The volume per atom and density below are computed values. We got them with PBE in VASP, for 9 crystals that contain phosphorus. The mean atomic mass isn't a calculated result. It follows straight from the formula.

```
crystal	volume per atom (Å³)	mean atomic mass (u)	density (g/cm³)
Y2P (I4_1/amd)	27.93	69.60	4.1
SiP2 (Pnnm)	16.20	30.01	3.1
Ca4PO (Fd-3m)	33.20	34.55	1.7
InP (WC type)	22.07	72.90	5.5
Li3P2 (R-3m)	15.17	16.55	1.8
GaIn2P3 (I4/mmm)	20.05	65.38	5.4
Si5P2 (C2)	19.13	28.91	2.5
PTe (Fd-3m)	21.98	79.29	6.0
AlP5 (P-6m2)	14.77	30.31	3.4
```

Now compare the mean atomic mass with the volume per atom. A higher mean atomic mass mostly comes with a larger volume per atom. But look at PTe and Ca4PO. PTe has the higher mean atomic mass, 79.29 u against 34.55 u. Yet its volume per atom is smaller: 21.98 Å³ against 33.20 Å³. For the volume per atom, the two ends are Ca4PO at 33.20 Å³ and AlP5 at 14.77 Å³.